The table below lists the Debye temperature, formation energy and bulk modulus of 17 crystals of three elements, calculated with PET-OMat-S in UPET 0.3.1.

| crystal | structure | elastic Debye temperature (K) | formation energy (eV/atom) | bulk modulus (GPa) |
|---|---|---|---|---|
| Zr3HfC4 | Pm-3m | 623.67 | -0.9364 | 224.2 |
| Al10WMo | P312 | 597.74 | -0.1930 | 142.6 |
| CoNi3H4 | Pm-3m | 496.46 | -0.0121 | 211.1 |
| Cr6InSi | Pm-3 | 495.43 | 0.0876 | 182.1 |
| W3MoN4 | P-6m2 | 469.62 | -0.2635 | 357.8 |
| V6PtSi | Pm-3 | 466.08 | -0.4570 | 194.1 |
| Ti4NiP | P4/mcc | 439.31 | -0.6274 | 142.3 |
| Mn2ReSi | Heusler | 404.16 | -0.1699 | 272.3 |
| VFeSb | half-Heusler | 368.19 | -0.2030 | 150.2 |
| Re2SiGe | P2_1 | 348.95 | -0.0614 | 214.9 |
| PdIrGe2 | P2_1/c | 304.23 | -0.4025 | 146.1 |
| PdPtSi | Amm2 | 271.39 | -0.6696 | 184.2 |
| Al2InSb3 | P3m1 | 231.94 | -0.1184 | 44.6 |
| Sn4TeS3 | Pm-3m | 226.46 | -0.3205 | 52.8 |
| Pd3Sn2Sb2 | Cm | 200.40 | -0.4137 | 85.1 |
| GeSn4Te5 | R-3m | 195.49 | -0.2495 | 39.7 |
| LuPtSn2 | P4/mmm | 190.74 | -0.6030 | 97.3 |

The bulk modulus ranges from 39.7 GPa for GeSn4Te5 to 357.8 GPa for W3MoN4. As a rule, though with exceptions, a crystal whose Debye temperature is higher also has a higher bulk modulus. Not every pair follows it, however. For Al10WMo the Debye temperature is 597.74 K and for Re2SiGe it is 348.95 K, so Al10WMo has the higher Debye temperature, but its bulk modulus of 142.6 GPa is lower than the 214.9 GPa found for Re2SiGe. Separating out the 4 crystals that contain tin gives a mean bulk modulus of 68.7 GPa for that group and 189.7 GPa for the remainder. A near match in Debye temperature (469.62 K for W3MoN4, 466.08 K for V6PtSi) does not carry over to the bulk modulus, which is 357.8 GPa for W3MoN4 and 194.1 GPa for V6PtSi.